### Results for films that contain oxygen: mean nearest-neighbour distance and electron affinity

Calculations with r2SCAN+D3(BJ) in the unnamed code were carried out for 10 films that contain oxygen. The table gives the resulting mean nearest-neighbour distance and electron affinity.

```
crystal,crystal structure,film,mean nearest-neighbour distance (Å),electron affinity (eV)
KClO3(11-20),R3m,14.3 Å,1.75,1.0
ZnO(100),P4_2/mnm,11.0 Å,1.90,4.4
KLaHf2O6(100),I-42m,11.4 Å,2.12,1.9
InBiO3(11-20),R3c,8.8 Å,2.11,3.6
LaScO3(100),Pnma,11.5 Å,2.12,1.8
CO2(001),P4_12_12,16.9 Å,1.35,3.1
SiO2(001),rutile,9.4 Å,1.71,3.6
Al2O3(10-11),R-3c,6.0 Å,1.80,2.5
HfO2(110),P2_1/c,3.6 Å,1.98,2.2
Rh2O3(0001),R-3c,9.3 Å,1.97,4.4
```

Sorting the crystals by mean nearest-neighbour distance does not bring out any consistent trend in the electron affinity. HfO2(110) and Rh2O3(0001) differ little in mean nearest-neighbour distance, with 1.98 Å and 1.97 Å respectively, but considerably in electron affinity, with 2.2 eV and 4.4 eV.